### Phosphorus vacancies in crystals that contain phosphorus: maximum shift of a host atom and density of states near the Fermi level

For 9 phosphorus vacancies in crystals that contain phosphorus, maximum shift of a host atom and density of states near the Fermi level were calculated with r2SCAN, using the unnamed code. The table gives the results.

| crystal | crystal structure | defect | max. shift of a host atom (Å) | DOS within 0.4 eV of the Fermi level (states/eV per atom) |
|---|---|---|---|---|
| BaPtP | P2_13 | P vacancy, cell of 23 atoms | 0.415 | 0.39 |
| CaCuP | P6_3/mmc | P vacancy, cell of 23 atoms | 0.132 | 0.30 |
| AlP | NiAs type | P vacancy, cell of 47 atoms | 0.069 | 0.11 |
| LiNi2P2 | I4/mmm | P vacancy, cell of 24 atoms | 0.135 | 0.52 |
| Sc7P3 | P6_3mc | P vacancy, cell of 39 atoms | 0.188 | 0.93 |
| ZrFe4P2 | P4_2/mnm | P vacancy, cell of 27 atoms | 0.203 | 0.58 |
| Al3In3Sb2AsP3 | Pmm2 | P vacancy (next to 3 Al and 1 In), cell of 47 atoms | 2.489 | 0.13 |
| WP2 | Cmc2_1 | P vacancy (5-fold site), cell of 35 atoms | 0.169 | 0.30 |
| SrZrNi4P4 | C2/m | P vacancy (site 1 of 2), cell of 29 atoms | 0.449 | 0.42 |

The density of states near the Fermi level ranges from 0.11 states/eV per atom for the P vacancy in AlP to 0.93 states/eV per atom for the P vacancy in Sc7P3. Here the density of states near the Fermi level varies without a clear connection to the maximum shift of a host atom.